For 9 crystals that contain potassium, the band gaps were calculated with PBE in PySCF 2.15.1 and collected in the table below. Before these calculations, all structures had been relaxed using PBEsol. Mean atomic masses were taken from the composition given by each formula and were not part of the calculated results.

| crystal | band gap (eV) | mean atomic mass (u) |
|---|---|---|
| KNbO3 (P4mm) | 1.554 | 36 |
| KNbO3 (R3m) | 2.121 | 36 |
| KLiS2 (P6_3/mmc) | 0.803 | 28 |
| K2NiF6 (Fm-3m) | 1.805 | 28 |
| CsK3SeS5 (Cm) | 1.182 | 49 |
| RbKNiF6 (F-43m) | 1.843 | 33 |
| KEuCu5Pd5 (Cmm2) | 0.000 | 87 |
| KBr (rock salt) | 4.572 | 60 |
| K2TaCl6 (Fm-3m) | 0.000 | 52 |

Between the mean atomic mass and the band gap, the table revealed no consistent tendency.